Calculated with rev-vdW-DF2 in CP2K, the formation energy, volume per atom and density of states near the Fermi level of 18 crystals that contain nitrogen are set out below. The column of mean atomic mass follows directly from each formula rather than from the calculations.

```
crystal,mean atomic mass (u),formation energy (eV/atom),volume per atom (Å³),DOS within 0.2 eV of the Fermi level (states/eV per atom)
TaMoN (P4/nmm),96.97,-0.978,12.29,0.26
Zr4C3N (Pm-3m),51.87,-1.292,12.85,0.21
Zr4NbN5 (R-3m),52.78,-1.843,11.88,0.33
Os2N3F3 (C2),59.93,-0.554,12.17,0.29
RuSnN2 (R3m),61.95,0.402,15.70,0.44
ZrHf4N5 (R-3m),87.52,-2.083,11.54,0.30
Hf4CN2 (I4/mmm),107.71,-1.549,13.39,0.46
ZnSiN2 (P-6m2),30.37,0.326,11.89,0.29
Ca2N (R-3m),31.39,-0.897,23.85,0.30
Ba2VSbN4 (P4mm),62.92,-0.556,17.44,0.23
Zr2HfN3 (I4/mmm),67.16,-1.994,11.93,0.30
HfTi2NbN4 (P2/m),52.89,-1.808,10.37,0.43
Al2B2SbN3 (P-6m2),29.92,1.915,14.32,0.48
InN (WC type),64.41,0.516,13.66,0.21
Ta2NbCN2 (Amm2),82.47,-1.119,11.57,0.23
ZrHfN2 (P4/mmm),74.43,-2.030,11.83,0.31
Zr2TiN3 (P-3m1),45.39,-1.985,11.18,0.35
ZrTi2N3 (Immm),38.16,-1.937,10.48,0.42
```

Of the crystals listed, Ca2N has the largest volume per atom (23.85 Å³) and HfTi2NbN4 the smallest volume per atom (10.37 Å³). There is a general tendency for a larger volume per atom to be accompanied by a higher formation energy. Compare Hf4CN2 with ZnSiN2: the volume per atom is 13.39 Å³ for Hf4CN2 and 11.89 Å³ for ZnSiN2, so larger for Hf4CN2, whereas the formation energy of Hf4CN2, -1.549 eV/atom, is lower than that of ZnSiN2, 0.326 eV/atom. The mean volume per atom is 10.68 Å³ for the 3 crystals that contain titanium and 13.75 Å³ for the remainder. With volumes per atom of 11.89 Å³ and 11.93 Å³, ZnSiN2 and Zr2HfN3 are hardly distinguishable by volume per atom, yet the formation energy is 0.326 eV/atom for the one and -1.994 eV/atom for the other. Not all of the crystals considered here are necessarily obtainable in practice, as calculations of this kind cannot show that. Some are purely hypothetical.